This brief covers 13 crystals of space group Pmmm. For each, it gives maximum zone-centre phonon frequency without LO shift, minimum optical phonon frequency and Fermi velocity. The values come from PBEsol calculations run in VASP.

```
crystal   max. phonon at Γ, no LO shift (cm⁻¹)  min. optical phonon at Γ (cm⁻¹)  mean Fermi velocity (×10⁵ m/s)
CoNiIrMo                                 240.7                             47.9                            2.38
AlCoNiIr                                 343.3                            144.0                            2.54
ScVAl2                                   344.3                            151.8                            2.75
NbCoNiIr                                 254.9                            152.2                            2.85
TiCoNiIr                                 265.8                            166.9                            2.95
FeCoPt2                                  237.9                             85.5                            3.06
AlNiCuIr                                 375.9                             71.1                            3.76
TiNbCu2                                  271.9                            124.5                            3.93
Ru3W                                     206.7                             86.8                            4.17
TiPdSi2                                  355.8                             88.7                            4.38
NbCoRuMo                                 267.5                            105.0                            4.50
CoIrRuW                                  220.0                             99.0                            4.69
AlCuIr                                   411.2                             88.5                            7.91
```

Knowing the minimum optical phonon frequency of a crystal here says little about its Fermi velocity. Ru3W and AlCuIr have nearly the same minimum optical phonon frequency: 86.8 cm⁻¹ and 88.5 cm⁻¹. Their Fermi velocities differ clearly: 4.17 ×10⁵ m/s and 7.91 ×10⁵ m/s. No crystal here exceeds TiCoNiIr in minimum optical phonon frequency, at 166.9 cm⁻¹. None falls below CoNiIrMo, at 47.9 cm⁻¹.